### Computed mean nearest-neighbour distance and formation energy of selected crystals of space group I4/mmm that contain palladium

We calculated the mean nearest-neighbour distance and formation energy of 9 crystals of space group I4/mmm that contain palladium with SevenNet-l3i5, using SevenNet 0.13.0. The results are collected in the table.

```json
[
  {"crystal": "Au3Pd5", "mean nearest-neighbour distance (Å)": 2.84, "formation energy (eV/atom)": -0.0742},
  {"crystal": "LiTlPd2", "mean nearest-neighbour distance (Å)": 2.83, "formation energy (eV/atom)": -0.4043},
  {"crystal": "AuPd", "mean nearest-neighbour distance (Å)": 2.83, "formation energy (eV/atom)": -0.0866},
  {"crystal": "MgPd3", "mean nearest-neighbour distance (Å)": 2.79, "formation energy (eV/atom)": -0.4844},
  {"crystal": "MnPd3", "mean nearest-neighbour distance (Å)": 2.78, "formation energy (eV/atom)": -0.2389},
  {"crystal": "AlPd7", "mean nearest-neighbour distance (Å)": 2.74, "formation energy (eV/atom)": -0.3352},
  {"crystal": "VPd3", "mean nearest-neighbour distance (Å)": 2.73, "formation energy (eV/atom)": -0.2400},
  {"crystal": "Fe5CuPd2N2", "mean nearest-neighbour distance (Å)": 2.09, "formation energy (eV/atom)": -0.1431},
  {"crystal": "Pd2BC2", "mean nearest-neighbour distance (Å)": 1.70, "formation energy (eV/atom)": 0.7822}
]
```

We see no clear connection between the mean nearest-neighbour distance and the formation energy of these crystals. No crystal in the table exceeds the formation energy of Pd2BC2, which is 0.7822 eV/atom, and none falls below that of MgPd3, which is -0.4844 eV/atom.